**Mean nearest-neighbour distance, work function and surface energy for a set of films that contain silicon**

The calculations used PBEsol in Quantum ESPRESSO 7.5 and cover 8 films that contain silicon. For each, the table gives the mean nearest-neighbour distance, work function and surface energy.

| crystal | crystal structure | film | mean nearest-neighbour distance (Å) | work function (eV) | surface energy (J/m²) |
|---|---|---|---|---|---|
| ZrPtSi2(100) | Pmn2_1 | 4.1 Å | 2.50 | 4.498 | 1.482 |
| ZrNiSi2(100) | Pmn2_1 | 5.8 Å | 2.43 | 4.194 | 1.667 |
| PdPtSiGe(010) | P2_1/m | 7.2 Å | 2.39 | 4.741 | 1.523 |
| CaSi(001) | Cmcm | 9.7 Å | 2.72 | 3.446 | 0.911 |
| HfTiSi2(010) | P2_1/m | 3.7 Å | 2.52 | 4.225 | 2.146 |
| HfSi2(001) | Cmcm | 9.1 Å | 2.52 | 4.406 | 1.720 |
| ZrSi(110) | Cmcm | 13.9 Å | 2.56 | 2.795 | 2.636 |
| NiRuSi4(100) | C2/m | 18.6 Å | 2.32 | 5.040 | 1.418 |

On the whole, the work function and the mean nearest-neighbour distance move in opposite directions, with a larger work function mostly matching a smaller mean nearest-neighbour distance. The tendency does not hold for HfSi2(001) and ZrNiSi2(100). Although HfSi2(001) has a larger work function, 4.406 eV compared with 4.194 eV, its mean nearest-neighbour distance of 2.52 Å is larger than the 2.43 Å of ZrNiSi2(100). Of all crystals listed, NiRuSi4(100) has the largest work function (5.040 eV), while ZrSi(110) has the smallest work function (2.795 eV).